Density of states near the Fermi level and mean nearest-neighbour distance of films that contain gold

The table below lists the density of states near the Fermi level and mean nearest-neighbour distance of 11 films that contain gold. All values were calculated with PBE in VASP.

| crystal | crystal structure | film | DOS within 0.2 eV of the Fermi level (states/eV per atom) | mean nearest-neighbour distance (Å) |
|---|---|---|---|---|
| CuAu(111) | – | 8 Å, Au at the surface | 0.28 | 2.55 |
| MgAu(110) | CsCl type | 18.7 Å | 0.33 | 2.84 |
| AuSn2(100) | Pbca | 3.5 Å | 0.45 | 2.73 |
| CuAu3Sn4(100) | C2/m | 5.5 Å | 0.47 | 2.70 |
| CoAuAs2S2(100) | P2_1 | 11.8 Å | 0.49 | 2.34 |
| In2AuSn2(001) | C2/m | 19.1 Å | 0.50 | 2.98 |
| AuPdSn2(11-20) | P-3m1 | 6.4 Å | 0.51 | 2.73 |
| CoAuAs2(10-10) | P-3m1 | 13.3 Å | 0.60 | 2.44 |
| LuAu(110) | CsCl type | 10.0 Å | 0.71 | 2.97 |
| Zn2CoAu(110) | P4/mmm | 6.6 Å | 0.94 | 2.56 |
| Ni2AuIr(110) | Pmmm | 6.5 Å | 1.54 | 2.55 |

Across the table, the mean nearest-neighbour distance did not follow the density of states near the Fermi level in any clear way. Ni2AuIr(110) came out with the highest density of states near the Fermi level, 1.54 states/eV per atom, and CuAu(111) with the lowest density of states near the Fermi level, 0.28 states/eV per atom.